Crystals of space group P3m1: volume per atom and density of states near the Fermi level

For 7 crystals of space group P3m1, the volume per atom and density of states near the Fermi level were calculated with r2SCAN+D4 using the unnamed plane-wave code, and the results are collected in the following table.

```json
[
  {"crystal": "GaIn2Sb3", "volume per atom (Å³)": 32.716, "DOS within 0.2 eV of the Fermi level (states/eV per atom)": 0.02},
  {"crystal": "AlSb2AsP2", "volume per atom (Å³)": 28.917, "DOS within 0.2 eV of the Fermi level (states/eV per atom)": 0.09},
  {"crystal": "Al2GaBiAs2", "volume per atom (Å³)": 25.457, "DOS within 0.2 eV of the Fermi level (states/eV per atom)": 0.03},
  {"crystal": "Ga2Au2Se3S", "volume per atom (Å³)": 24.217, "DOS within 0.2 eV of the Fermi level (states/eV per atom)": 0.29},
  {"crystal": "Ga2Ag2Se3S", "volume per atom (Å³)": 23.843, "DOS within 0.2 eV of the Fermi level (states/eV per atom)": 0.22},
  {"crystal": "Ga2PN", "volume per atom (Å³)": 15.419, "DOS within 0.2 eV of the Fermi level (states/eV per atom)": 0.06},
  {"crystal": "GaCuO2", "volume per atom (Å³)": 11.757, "DOS within 0.2 eV of the Fermi level (states/eV per atom)": 0.37}
]
```

Among the crystals in the table, GaCuO2 has the highest density of states near the Fermi level, at 0.37 states/eV per atom, and GaIn2Sb3 the lowest, at 0.02 states/eV per atom. Crystals with a higher density of states near the Fermi level tend to have a smaller volume per atom, although the relation is not strict. A case that does not fit is that of Ga2Au2Se3S and Ga2PN. The density of states near the Fermi level is 0.29 states/eV per atom for Ga2Au2Se3S and 0.06 states/eV per atom for Ga2PN, and the volume per atom is 24.217 Å³ and 15.419 Å³, so the crystal with the higher density of states near the Fermi level here has the larger volume per atom.